# Computed maximum instantaneous d-shell moment and Sommerfeld coefficient for crystals that contain tin

For 9 crystals that contain tin, we calculated the maximum instantaneous d-shell moment and Sommerfeld coefficient with PBEsol+DMFT, using w2dynamics. The results are collected in the table below. The geometries were taken from a preceding relaxation with r2SCAN. DMFT describes the paramagnet at 600 K. The column for the mean atomic mass is derived from the formula rather than from the calculations.

| crystal | max. instantaneous moment of a d shell (μB) | mean atomic mass (u) | Sommerfeld coefficient γ (mJ/(K²·mol of atoms)) |
|---|---|---|---|
| FeSn (P6/mmm) | 2.20 | 87 | 38.5 |
| V6SiSn (Pm-3) | 1.91 | 57 | 5.9 |
| Zr6NiSn2 (P-62m) | 1.07 | 94 | 2.3 |
| CoAuSn2 (P-3m1) | 1.36 | 123 | 1.6 |
| CoCuSn4 (P4/mmm) | 1.35 | 100 | 1.2 |
| Ni2CuSn3 (R-3c) | 0.97 | 90 | 1.1 |
| PdSn2 (fluorite) | 0.71 | 115 | 0.9 |
| LiPd2Sn (Heusler) | 0.63 | 85 | 0.8 |
| RhSn (P2_13) | 1.14 | 111 | 0.7 |

Among these crystals, FeSn has the largest maximum instantaneous d-shell moment, 2.20 μB, and LiPd2Sn the smallest, 0.63 μB. A larger maximum instantaneous d-shell moment is mostly accompanied by a larger Sommerfeld coefficient in this set, though not in every case. CoCuSn4 runs against this trend. Its maximum instantaneous d-shell moment is larger than that of Zr6NiSn2 (1.35 μB against 1.07 μB), yet its Sommerfeld coefficient is smaller (1.2 mJ/(K²·mol of atoms) against 2.3 mJ/(K²·mol of atoms)).